The table lists minimum direct gap and effective hole mass for 10 crystals of three elements, calculated with LDA in GPAW. Before these calculations, each structure was relaxed with rev-vdW-DF2. The atomic mass column is taken from the chemical formula alone.

```
crystal	structure	minimum direct gap (eV)	hole mass (mₑ)	mean atomic mass (u)
AlB5N6	Cm	2.8	1.0	14
Ga2PBr	P-6m2	0.7	0.8	63
Ge2TeS	R3m	0.6	0.2	76
PtSnS4	P3m1	1.3	1.0	74
Pb2SeS	Amm2	0.8	0.2	131
SrSnF4	P4/nmm	3.5	2.2	47
ZnGeO2	Cmc2_1	2.0	0.7	43
WMoSe4	P-3m1	1.3	1.0	99
Sn2SeS3	P3m1	0.9	0.5	69
Sc2Ge2S5	P-3m1	0.9	0.6	44
```

Where the minimum direct gap is larger, the effective hole mass is usually larger too. The trend fails for Sn2SeS3 against Ga2PBr. Minimum direct gap: 0.9 eV and 0.7 eV. Effective hole mass: 0.5 mₑ and 0.8 mₑ. So Sn2SeS3 has the larger minimum direct gap, yet its effective hole mass is smaller. Mean effective hole mass: 0.5 mₑ for the 5 crystals that contain sulfur, 1.1 mₑ for the rest.